Below are the mean nearest-neighbour distance and density of 7 crystals that contain palladium, as calculated using PBE in VASP.

```
crystal      structure  mean nearest-neighbour distance (Å)  density (g/cm³)
VPd2Pb         Heusler                               2.8364             11.1
Cu3Au4PdSn4       C2/m                               2.7290             11.4
SrPd2Ge2        I4/mmm                               2.7189              7.2
In3Pd8Sn         P-6m2                               2.7068             10.6
MnCuPd2           Pmmm                               2.6603              9.6
NiPdSi2           P2_1                               2.4251              7.0
FePdB2          Pmn2_1                               1.9950              8.4
```

VPd2Pb shows the largest mean nearest-neighbour distance in the table, at 2.8364 Å, whilst FePdB2 shows the smallest, at 1.9950 Å. A larger mean nearest-neighbour distance tends to go with a higher density, although not in every case. SrPd2Ge2 and MnCuPd2 are an exception: the mean nearest-neighbour distance of SrPd2Ge2 is larger (2.7189 Å against 2.6603 Å), but its density of 7.2 g/cm³ is lower than that of MnCuPd2 (9.6 g/cm³). Although the mean nearest-neighbour distance of Cu3Au4PdSn4 (2.7290 Å) is close to that of SrPd2Ge2 (2.7189 Å), their densities differ markedly: 11.4 g/cm³ against 7.2 g/cm³.